Below are 16 films with (100) faces that contain sulfur with their electron affinity and band gap. The values come from calculations with PBEsol, run in GPAW 26.7.0.

| crystal | crystal structure | film | electron affinity (eV) | band gap (eV) |
|---|---|---|---|---|
| Rb2S3(100) | Cmc2_1 | 14.7 Å | 3.19 | 1.32 |
| KMnCuS2(100) | I-4m2 | 7.8 Å | 3.30 | 0.24 |
| CdPb2S3(100) | Immm | 8.0 Å | 3.38 | 1.22 |
| SrCu2SiS4(100) | I-42m | 6.1 Å | 3.43 | 1.53 |
| PbSnS2(100) | C2/m | 8.2 Å | 3.55 | 0.95 |
| Li3PS4(100) | I-42m | 13.9 Å | 3.62 | 2.09 |
| ZnCd2SeS2(100) | Imm2 | 4.1 Å | 3.73 | 2.16 |
| MgCd2S3(100) | Pmn2_1 | 6.1 Å | 3.82 | 2.17 |
| LiGaS2(100) | Pmn2_1 | 17.1 Å | 3.93 | 2.06 |
| Zn6TeSe3S2(100) | C2 | 17.9 Å | 3.96 | 1.52 |
| AgBiSCl2(100) | Cmcm | 4.0 Å | 4.26 | 2.04 |
| AlPS4(100) | I-4 | 8.3 Å | 4.49 | 1.93 |
| CdSO4(100) | Pmn2_1 | 6.5 Å | 4.62 | 3.04 |
| Hf3S2O4(100) | – | 8 Å, S at the surface | 5.08 | 1.52 |
| HfSnS4(100) | P2_1 | 6.2 Å | 5.16 | 1.48 |
| LiCuS2(100) | Pnnm | 11.7 Å | 5.25 | 0.62 |

The largest value of the electron affinity is 5.25 eV, for LiCuS2(100). The smallest is 3.19 eV, for Rb2S3(100). The electron affinity varies without a clear pattern as the band gap changes. The band gap of SrCu2SiS4(100) is 1.53 eV, that of Hf3S2O4(100) is 1.52 eV. These are almost equal. The electron affinity, however, is 3.43 eV for SrCu2SiS4(100) and 5.08 eV for Hf3S2O4(100).